Listed below are 11 crystals of four elements together with their mean nearest-neighbour distance and band gap. These values were obtained from rVV10 calculations in Quantum ESPRESSO. The mean atomic mass listed in the table is obtained from the formula and not from the calculations.

```
crystal     structure  mean nearest-neighbour distance (Å)  band gap (eV)  mean atomic mass (u)
PH13C16O2         P-1                               1.1958           1.11                     8
AlB3As2N2        Pmm2                               1.6729           0.00                    30
AlSiPbH          P3m1                               2.1194           0.00                    66
BaAlSiH          P3m1                               2.1570           0.77                    48
Sc2CuAgS4         I-4                               2.4069           1.32                    49
LaBi2ClO4      P4/mmm                               2.4542           1.13                    82
Zn2SiGeSe6         R3                               2.4548           0.00                    71
ScInGe2S5        P3m1                               2.5730           0.00                    52
WMoTe3S          P3m1                               2.6710           0.29                   116
PbAs2Te2S2       R-3m                               2.8526           0.33                    97
AlGe2SbTe5       P3m1                               2.9484           0.00                   104
```

The mean nearest-neighbour distance and the band gap of these crystals do not appear to be related in any clear way. Despite closely similar values of mean nearest-neighbour distance (2.4069 Å for Sc2CuAgS4, 2.4548 Å for Zn2SiGeSe6), the band gap is 1.32 eV for Sc2CuAgS4 and 0.00 eV for Zn2SiGeSe6.